Crystals that contain silver: longitudinal speed of sound, elastic constant C11 and elastic constant C12

The longitudinal speed of sound, elastic constant C11 and elastic constant C12 shown here for 6 crystals that contain silver come from AM05 calculations run in VASP 6.6.1.

```
crystal,structure,longitudinal speed of sound (km/s),C11 (GPa),C12 (GPa)
Ca3Ag3AsP2,P-62m,5.0,129.31,38.80
LiAgF2,P3m1,3.7,56.78,31.25
AlAgTe2,P3m1,3.6,75.89,40.09
Cs2YAgCl6,Fm-3m,3.1,33.02,20.82
KAg2Sb,Heusler,2.9,57.47,38.99
Cs2YAgI6,Fm-3m,2.4,25.56,14.78
```

The highest longitudinal speed of sound in the table belongs to Ca3Ag3AsP2 (5.0 km/s), the lowest to Cs2YAgI6 (2.4 km/s). Crystals with a higher longitudinal speed of sound mostly have a higher elastic constant C11 as well. LiAgF2 and AlAgTe2 go against this tendency. The longitudinal speed of sound of LiAgF2 is higher (3.7 km/s against 3.6 km/s), but its elastic constant C11 is lower (56.78 GPa against 75.89 GPa).